### Maximum gap near the Fermi level and defect formation energy across point defects in crystals that contain caesium

Below are the maximum gap near the Fermi level and defect formation energy of 12 point defects in crystals that contain caesium. None of these numbers are measured. They come from PBE calculations done in VASP.

<table>
<tr><th>crystal</th><th>crystal structure</th><th>defect</th><th>max. gap near the Fermi level (eV)</th><th>defect formation energy (eV)</th></tr>
<tr><td>Cs2Te3</td><td>Cmc2_1</td><td>Te vacancy (7-fold site), cell of 29 atoms</td><td>0.5</td><td>-0.7</td></tr>
<tr><td>CsAgO</td><td>I4/mmm</td><td>Cs-on-Ag antisite, cell of 36 atoms</td><td>1.3</td><td>-0.2</td></tr>
<tr><td>CsRbGa2S4</td><td>C2</td><td>Rb-on-Cs antisite, cell of 32 atoms</td><td>2.9</td><td>0.1</td></tr>
<tr><td>CsClO4</td><td>F-43m</td><td>O vacancy, cell of 23 atoms</td><td>4.9</td><td>0.2</td></tr>
<tr><td>CsBi</td><td>P2_1/c</td><td>Cs interstitial, cell of 33 atoms</td><td>0.3</td><td>0.6</td></tr>
<tr><td>CsAuBr3</td><td>I4/mmm</td><td>Au vacancy (2-fold site), cell of 29 atoms</td><td>1.3</td><td>1.3</td></tr>
<tr><td>CsRbH2</td><td>R-3m</td><td>Cs vacancy, cell of 27 atoms</td><td>2.8</td><td>2.5</td></tr>
<tr><td>CsLiH4SO5</td><td>Cm</td><td>O vacancy (site 3 of 4), cell of 23 atoms</td><td>4.3</td><td>3.5</td></tr>
<tr><td>CsI</td><td>CsCl type</td><td>I interstitial, cell of 33 atoms</td><td>2.1</td><td>4.2</td></tr>
<tr><td>CsRbTeBr6</td><td>F-43m</td><td>Rb vacancy, cell of 35 atoms</td><td>2.1</td><td>4.3</td></tr>
<tr><td>Cs2PtCl6</td><td>Fm-3m</td><td>Pt vacancy, cell of 35 atoms</td><td>0.6</td><td>4.6</td></tr>
<tr><td>CsAlO2</td><td>Fd-3m</td><td>Al vacancy, cell of 31 atoms</td><td>3.8</td><td>12.4</td></tr>
</table>

The largest maximum gap near the Fermi level in the table belongs to the O vacancy in CsClO4 (4.9 eV), and the smallest to the Cs interstitial in CsBi (0.3 eV). In this table there is no clear relation between the maximum gap near the Fermi level and the defect formation energy. Among the crystals, 4 contain oxygen. Their average maximum gap near the Fermi level is 3.6 eV, against 1.6 eV for the rest of the table. The defects are neutral, and their energies are for atoms exchanged with the pure elements.